**A look at point defects in crystals that contain titanium through their maximum atomic spin moment and density of states near the Fermi level**

The table below lists the maximum atomic spin moment and density of states near the Fermi level of 7 point defects in crystals that contain titanium, all calculated with r2SCAN in the unnamed plane-wave code.

```
crystal	crystal structure	defect	max. spin moment of an atom (μB)	DOS within 0.4 eV of the Fermi level (states/eV per atom)
Sr2TiFeO6	Fm-3m	Ca-doped, cell of 40 atoms	3.25	0.160
TiVSi4	Amm2	Mn-doped, cell of 36 atoms	2.63	0.395
TiTaO4	I4_1md	Co-doped, cell of 36 atoms	2.53	0.239
TiAl6W	P4/mmm	Fe-doped, cell of 32 atoms	2.30	0.228
TiAlCo2	Heusler	Sn-doped, cell of 32 atoms	0.99	0.332
Ti3Ni13	P-6m2	11.1% V	0.94	0.787
TiAu2	I4/mmm	Hf-doped, cell of 27 atoms	0.59	0.487
```

The maximum atomic spin moment and the density of states near the Fermi level are broadly linked in an inverse way, in that crystals with a larger maximum atomic spin moment mostly show a lower density of states near the Fermi level. One exception is Mn-doped TiVSi4. Its maximum atomic spin moment of 2.63 μB is larger than the 2.30 μB of Fe-doped TiAl6W, but its density of states near the Fermi level, at 0.395 states/eV per atom, is higher than that of Fe-doped TiAl6W, at 0.228 states/eV per atom. The density of states near the Fermi level ranges from 0.160 states/eV per atom for Ca-doped Sr2TiFeO6 up to 0.787 states/eV per atom for Ti3Ni13 with 11.1% V.